The values in this table were calculated, not taken from elsewhere: formation energies for 11 crystals of space group Pnma that contain silicon, from PBE runs in SIESTA. The mean atomic mass was derived from the formula rather than from the runs.

```
crystal  formation energy (eV/atom)  mean atomic mass (u)
Pt2Si                        -0.628                   139
IrSi                         -0.670                   110
HfPdSi                       -0.948                   104
Pd2Si                        -0.681                    80
CoNiSi                       -0.496                    49
Ni2Si                        -0.562                    48
TiCoSi                       -0.811                    45
ScNiSi                       -0.901                    44
NiSi                         -0.492                    43
TiSi                         -0.779                    38
KSi3P3                       -0.294                    31
```

In terms of formation energy, KSi3P3 was at the top with -0.294 eV/atom and HfPdSi at the bottom with -0.948 eV/atom. Across these crystals, knowing the formation energy told little about the mean atomic mass.